For 17 point defects in crystals that contain antimony, maximum shift of a host atom and outward shift of the neighbours were calculated with PBEsol in the unnamed code and are tabulated below.

```
crystal,crystal structure,defect,max. shift of a host atom (Å),mean outward shift of neighbours (Å)
ScNiSb,half-Heusler,"Ni-on-Sb antisite, cell of 24 atoms",0.1,-0.002
Al2SbAs,P3m1,"Al-on-As antisite (site 2 of 3), cell of 48 atoms",0.1,0.057
ZnSnSbAs,R3m,"As-on-Sn antisite, cell of 28 atoms",0.1,-0.096
BaCaAu2Sb2,P-3m1,"Ca vacancy, cell of 23 atoms",0.1,-0.045
Bi5SbTe8Se,–,"Se-on-Te antisite (site 3 of 8), sheet, cell of 30 atoms",0.1,-0.096
Ga2InSbAs2,Imm2,"In-on-Ga antisite, −1% biaxial strain in the (001) plane, cell of 30 atoms",0.1,0.137
Bi2Sb2Te5S,P1,"Sb-on-Te antisite (site 1 of 5), cell of 30 atoms",0.1,-0.093
Mn2NiAuSb2,R3m,"Au-on-Ni antisite, cell of 24 atoms",0.2,0.130
AlSb,I-4m2,"Sb-on-Al antisite, +1.6% biaxial strain in the (001) plane, cell of 54 atoms",0.2,0.244
Al4GaSb5,Imm2,"Sb-on-Al antisite (site 2 of 2), cell of 50 atoms",0.3,0.264
Mo6SbS8,R-3,"Sb-on-S antisite (next to 3 Mo and 1 Sb), cell of 30 atoms",0.3,0.124
Al2Ga2In3Sb7,R3m,"Ga-on-Sb antisite (site 4 of 7), cell of 42 atoms",0.3,-0.195
B3Sb2P,P3m1,"P vacancy, +1% biaxial strain in the (0001) plane, cell of 53 atoms",0.4,0.318
GaBSb2,R3m,"Sb-on-B antisite, cell of 28 atoms",0.6,0.496
Ga8In2Sb5As5,Cm,"As vacancy (site 2 of 5), cell of 39 atoms",0.8,-0.212
Bi3SbTe5Se,–,"Se-on-Bi antisite (site 1 of 3), sheet, cell of 20 atoms",0.8,0.005
AlGa4InSb6,R3,"Sb vacancy (next to 4 Ga), cell of 23 atoms",0.9,-0.295
```

Outward shift of the neighbours and maximum shift of a host atom show no clear relation in this table.